What follows are the calculated mean nearest-neighbour distance, maximum zone-centre phonon frequency without LO shift and net spin moment per atom of 9 crystals of space group Cmmm. The method was PBEsol, and the program was the unnamed code. Unlike the other columns, the mean atomic mass is not a calculated value. It is read off the formula.

```
crystal    mean nearest-neighbour distance (Å)  mean atomic mass (u)  max. phonon at Γ, no LO shift (cm⁻¹)  net moment per atom (μB)
Hf2VWO8                                   1.98                    60                                   793                      0.25
TiNbCr2O8                                 1.93                    31                                   781                      0.42
InMoO4                                    1.97                    46                                   775                      0.17
Zr2VWO8                                   1.98                    45                                   774                      0.25
VIrO4                                     1.92                    51                                   711                      0.10
BaCu3O4                                   2.02                    49                                   558                      0.06
MnCoF4                                    2.04                    32                                   464                      1.33
CuBiF4                                    2.10                    58                                   405                      0.01
Fe5Ni                                     2.41                    56                                   332                      1.92
```

- Look down the table, and a pattern appears. A larger mean nearest-neighbour distance generally goes with a lower maximum zone-centre phonon frequency without LO shift.
- Hf2VWO8 and VIrO4 break the pattern. The mean nearest-neighbour distance of Hf2VWO8, 1.98 Å, is larger than the 1.92 Å of VIrO4. Even so, its maximum zone-centre phonon frequency without LO shift is higher: 793 cm⁻¹ against 711 cm⁻¹.
- Crystals that contain oxygen number 6 here. They have a mean maximum zone-centre phonon frequency without LO shift of 732 cm⁻¹, while the others have one of 400 cm⁻¹.
- Of all the crystals here, Hf2VWO8 has the highest maximum zone-centre phonon frequency without LO shift, at 793 cm⁻¹. Fe5Ni has the lowest, at 332 cm⁻¹.